Crystals of space group R-3m and their calculated band gaps

The entries in the table are the band gaps of 9 crystals of space group R-3m, computed with vdW-DF-cx in Quantum ESPRESSO 7.5. The crystal structures used here had been relaxed beforehand with PBE. No calculation enters the mean atomic mass. It follows from the formula of each crystal.

```
crystal     mean atomic mass (u)  band gap (eV)
Al3Cu                      36.12          0.000
ZrTaGe2                   104.36          0.000
ZrTaC2                     74.05          0.000
Pb2TeSe                   155.24          0.614
Sc2In3N5                   50.44          1.236
NaLiBi2F12                 42.24          2.502
CsNaF2                     48.47          5.598
NaScF4                     23.99          6.146
NaLiP2F12                  19.99          7.283
```

- The mean atomic mass and the band gap run roughly against each other: a higher mean atomic mass usually comes with a smaller band gap.
- Sc2In3N5 and Al3Cu go against this trend. Sc2In3N5 has the higher mean atomic mass of the two (50.44 u against 36.12 u), yet its band gap, 1.236 eV, is larger than that of Al3Cu, 0.000 eV.
- If we separate the 4 crystals that contain sodium from the others, their mean band gap is 5.382 eV against 0.370 eV.